### Crystals that contain nitrogen compared by formation energy and mean nearest-neighbour distance

The table lists formation energy and mean nearest-neighbour distance for 18 crystals that contain nitrogen, calculated with r2SCAN in VASP.

```
crystal            formation energy (eV/atom)  mean nearest-neighbour distance (Å)
Hf5N5O2 (C2/m)                        −2.4356                                 2.16
ZrN (rock salt)                       −1.9897                                 2.29
Zr3CN2 (P2_1/m)                       −1.7299                                 2.29
HfTiVN3 (P-3m1)                       −1.6861                                 2.14
HfN (WC type)                         −1.5809                                 2.29
Y3ScGa2N6 (Pmmm)                      −1.2362                                 2.32
Al3Ga2BN6 (P31m)                      −1.2036                                 1.77
Zr3W2N5 (P-6m2)                       −1.1470                                 2.21
TaNb2CN2 (P3m1)                       −1.0379                                 2.23
AlGa2N3 (Cm)                          −1.0115                                 1.91
TaVN (P4/nmm)                         −1.0083                                 2.14
Mg2CrMoN4 (P-3m1)                     −0.9524                                 2.08
HfMoCN (P3m1)                         −0.7442                                 2.21
GaBN2 (P3m1)                          −0.5877                                 1.65
In4As2PN (R3m)                        −0.1525                                 2.44
Al2In2Sb3N (Cmm2)                     −0.1314                                 2.32
Cr3GaN (Pm-3m)                        −0.1117                                 2.06
GaIn2SbN2 (Imm2)                      −0.0257                                 2.16
```

For these crystals, the mean nearest-neighbour distance and the formation energy show no evident connection. Of all entries, GaIn2SbN2 has the highest formation energy (−0.0257 eV/atom) and Hf5N5O2 the lowest formation energy (−2.4356 eV/atom). Of the crystals in the table, 3 contain indium. Their mean formation energy is −0.1032 eV/atom, and that of the others is −1.2308 eV/atom.